Films that contain selenium: calculated minimum direct gap and electron affinity

We calculate the minimum direct gap and electron affinity of 10 films that contain selenium with PBEsol, using Quantum ESPRESSO, and collect the results in the table below.

| crystal | crystal structure | film | minimum direct gap (eV) | electron affinity (eV) |
|---|---|---|---|---|
| Cd5Se2S3(11-20) | R3m | 8.4 Å | 1.5 | 4.356 |
| Ag8SeO3(111) | – | 11 Å, Se at the surface | 0.6 | 4.453 |
| Na3PSeS3(001) | – | 14 Å, Se at the surface | 2.1 | 3.662 |
| Li2Ga2SeS3(11-20) | – | 8 Å, Se at the surface | 1.9 | 4.068 |
| CdHgTeSe(11-20) | P3m1 | 8.9 Å | 1.0 | 4.444 |
| Sn4PbSe5(100) | I4/mmm | 4.2 Å | 1.4 | 3.596 |
| Cd2HgTe2Se(11-20) | P3m1 | 9.0 Å | 1.0 | 4.221 |
| K3Ca3Se2C3O7F3(11-20) | – | 8 Å, Se at the surface | 2.9 | 2.224 |
| ZnCdSeS(11-20) | P3m1 | 6.0 Å | 2.1 | 3.874 |
| GaInSe2(100) | Pmn2_1 | 4.0 Å | 1.2 | 4.519 |

The minimum direct gap and the electron affinity mostly move in opposite directions: where the minimum direct gap is larger, the electron affinity is usually smaller. The tendency breaks for Li2Ga2SeS3(11-20) and Sn4PbSe5(100). With 1.9 eV against 1.4 eV, the minimum direct gap of Li2Ga2SeS3(11-20) is larger, yet its electron affinity (4.068 eV) is larger than that of Sn4PbSe5(100) (3.596 eV). The electron affinity ranges from 2.224 eV for K3Ca3Se2C3O7F3(11-20) up to 4.519 eV for GaInSe2(100).